The table lists volume per atom and formation energy for 6 crystals that contain zirconium, calculated at the PBEsol level with GPAW 26.7.0. Values of mean atomic mass come from the chemical formula rather than from the calculations.

<table>
<tr><th>crystal</th><th>structure</th><th>mean atomic mass (u)</th><th>volume per atom (Å³)</th><th>formation energy (eV/atom)</th></tr>
<tr><td>ZrC</td><td>R-3m</td><td>51.6</td><td>16.339</td><td>0.21</td></tr>
<tr><td>ZrPdSi2</td><td>Pmc2_1</td><td>63.5</td><td>16.015</td><td>-0.58</td></tr>
<tr><td>ZrMoN2</td><td>P-3m1</td><td>53.8</td><td>10.797</td><td>-1.03</td></tr>
<tr><td>ZrHfTi2O8</td><td>P1</td><td>41.1</td><td>10.790</td><td>-3.32</td></tr>
<tr><td>Zr2V</td><td>P-6m2</td><td>77.8</td><td>19.201</td><td>0.25</td></tr>
<tr><td>ZrCoBi</td><td>half-Heusler</td><td>119.7</td><td>19.255</td><td>-0.52</td></tr>
</table>

The volumes per atom span 10.790 Å³ (ZrHfTi2O8) to 19.255 Å³ (ZrCoBi). Where the formation energy is higher, the volume per atom is mostly larger too. Compare ZrC with ZrCoBi: the formation energy is 0.21 eV/atom against -0.52 eV/atom, while the volume per atom is 16.339 Å³ against 19.255 Å³, so the volume per atom of ZrC is smaller despite its higher formation energy.